# Values of formation energy, maximum atomic spin moment and density for a set of crystals that contain manganese

For 12 crystals that contain manganese, the formation energy, maximum atomic spin moment and density were calculated with PBEsol using VASP. The results are tabulated below. The mean atomic mass comes straight from the formula. It is not an output of the calculations.

| crystal | structure | formation energy (eV/atom) | max. spin moment of an atom (μB) | density (g/cm³) | mean atomic mass (u) |
|---|---|---|---|---|---|
| Na6Mn2AsPC2O14 | Pm | -1.83 | 4.5 | 3.14 | 23 |
| RbKMn2F6 | Fm-3m | -2.55 | 4.5 | 3.95 | 35 |
| TiMnNiO4 | Imma | -1.91 | 4.2 | 5.05 | 32 |
| MnIn4FeO8 | F-43m | -1.47 | 4.4 | 6.38 | 50 |
| MnN | rock salt | -0.37 | 2.5 | 6.93 | 34 |
| MgMnPtO4 | Imma | -1.44 | 3.5 | 6.96 | 48 |
| TaMn6Al3As3 | P-6m2 | -0.25 | 1.9 | 7.73 | 63 |
| Mn6Fe3Si2Ge | P-3m1 | -0.26 | 2.1 | 8.04 | 52 |
| Mn3GaCo4 | I4/mmm | -0.10 | 2.7 | 8.78 | 59 |
| Mn3Sb | Cu3Au type | 0.07 | 2.0 | 8.96 | 72 |
| TaMnFe4 | P-6m2 | -0.09 | 3.0 | 10.64 | 77 |
| MnIr5 | Cmmm | -0.10 | 2.3 | 20.58 | 169 |

The maximum atomic spin moment and the formation energy tend to move in opposite directions in this table. A crystal with a larger maximum atomic spin moment will most often have a lower formation energy. A few may break the pattern. The trend does not hold for every pair. Compare TaMnFe4 with Mn6Fe3Si2Ge. The maximum atomic spin moment of TaMnFe4 is 3.0 μB, that of Mn6Fe3Si2Ge is 2.1 μB. But the formation energy of TaMnFe4 is higher, at -0.09 eV/atom against -0.26 eV/atom. Look at the 4 crystals that contain oxygen. On average their maximum atomic spin moment is 4.2 μB. For all the others it is 2.6 μB.